**Computed mean nearest-neighbour distance and formation energy for crystals of three elements**

For 11 crystals of three elements, the table lists mean nearest-neighbour distance and formation energy. These are calculated values, obtained with r2SCAN in VASP.

\begin{tabular}{lrrr}
\hline
crystal & structure & mean nearest-neighbour distance (Å) & formation energy (eV/atom) \\
\hline
Ag4Hg4Pd & I4/mmm & 2.866 & 0.00 \\
TiGeO4 & P2\_1/c & 1.898 & -2.57 \\
TiPdSi & half-Heusler & 2.532 & -0.71 \\
In6Sb5As & Cm & 2.775 & -0.26 \\
Pt2MoSi3 & Pmc2\_1 & 2.436 & -0.65 \\
RbCuS2 & Cmcm & 2.491 & -0.69 \\
ZrTiN2 & P4/mmm & 2.214 & -1.91 \\
Cu3AgSe2 & R-3m & 2.548 & -0.05 \\
Mg2HgAs2 & P3m1 & 2.724 & -0.43 \\
Ca3SiTe & P-6m2 & 3.111 & -0.90 \\
HfTi4N5 & I4/m & 2.109 & -1.97 \\
\hline
\end{tabular}

- Of all the crystals here, Ag4Hg4Pd has the highest formation energy (0.00 eV/atom) and TiGeO4 the lowest (-2.57 eV/atom).
- The table suggests that the formation energy tends to be higher in crystals whose mean nearest-neighbour distance is larger, at least as a rule.
- There are exceptions, such as Ca3SiTe compared with Cu3AgSe2. The mean nearest-neighbour distance is larger for Ca3SiTe, at 3.111 Å rather than 2.548 Å, and yet the formation energy is lower, at -0.90 eV/atom rather than -0.05 eV/atom.
- Split the table into the 4 crystals that contain titanium and the rest, and the mean formation energy is -1.79 eV/atom in the first group and -0.43 eV/atom in the second.